This table presents the elastic constant C13, formation energy and elastic constant C33 of 12 crystals that contain copper. The values were computed with PET-OMAD-S using UPET.

```json
[
  {"crystal": "CuAg", "structure": "R-3m", "C13 (GPa)": 92, "formation energy (eV/atom)": 0.12, "C33 (GPa)": 210},
  {"crystal": "Al2Cu4Pt", "structure": "R3m", "C13 (GPa)": 93, "formation energy (eV/atom)": -0.06, "C33 (GPa)": 233},
  {"crystal": "AlCuAg", "structure": "I4mm", "C13 (GPa)": 104, "formation energy (eV/atom)": -0.12, "C33 (GPa)": 155},
  {"crystal": "Cu4TeSeS2", "structure": "R3m", "C13 (GPa)": 69, "formation energy (eV/atom)": -0.13, "C33 (GPa)": 112},
  {"crystal": "CsGaCuAs2", "structure": "P-4m2", "C13 (GPa)": 20, "formation energy (eV/atom)": -0.20, "C33 (GPa)": 78},
  {"crystal": "ScCu2", "structure": "I4/mmm", "C13 (GPa)": 81, "formation energy (eV/atom)": -0.25, "C33 (GPa)": 179},
  {"crystal": "CuAgHgSiSe4", "structure": "I-4", "C13 (GPa)": 52, "formation energy (eV/atom)": -0.25, "C33 (GPa)": 74},
  {"crystal": "MgCu2GeSe4", "structure": "I-4", "C13 (GPa)": 53, "formation energy (eV/atom)": -0.46, "C33 (GPa)": 83},
  {"crystal": "ZrCu2N2", "structure": "P-3m1", "C13 (GPa)": 153, "formation energy (eV/atom)": -0.52, "C33 (GPa)": 158},
  {"crystal": "KCu2Se2", "structure": "I4/mmm", "C13 (GPa)": 28, "formation energy (eV/atom)": -0.54, "C33 (GPa)": 44},
  {"crystal": "TiZnCu2S4", "structure": "I-42m", "C13 (GPa)": 76, "formation energy (eV/atom)": -0.77, "C33 (GPa)": 102},
  {"crystal": "Na2LiCuSe2", "structure": "P-6m2", "C13 (GPa)": 17, "formation energy (eV/atom)": -0.84, "C33 (GPa)": 30}
]
```

As a rule, those crystals whose elastic constant C33 is higher also have a formation energy that is higher. Not every pair follows the trend. ZrCu2N2, whose elastic constant C33 is higher than that of CsGaCuAs2 (158 GPa versus 78 GPa), has a formation energy of -0.52 eV/atom, which is lower than the -0.20 eV/atom found for CsGaCuAs2. A further counterexample is provided by TiZnCu2S4 and CuAgHgSiSe4. Although the elastic constant C33 of TiZnCu2S4 is higher (102 GPa against 74 GPa), its formation energy is lower, at -0.77 eV/atom as opposed to -0.25 eV/atom for CuAgHgSiSe4. A similar elastic constant C33 does not imply a similar formation energy: AlCuAg and ZrCu2N2 have elastic constants C33 of 155 GPa and 158 GPa but formation energies of -0.12 eV/atom and -0.52 eV/atom.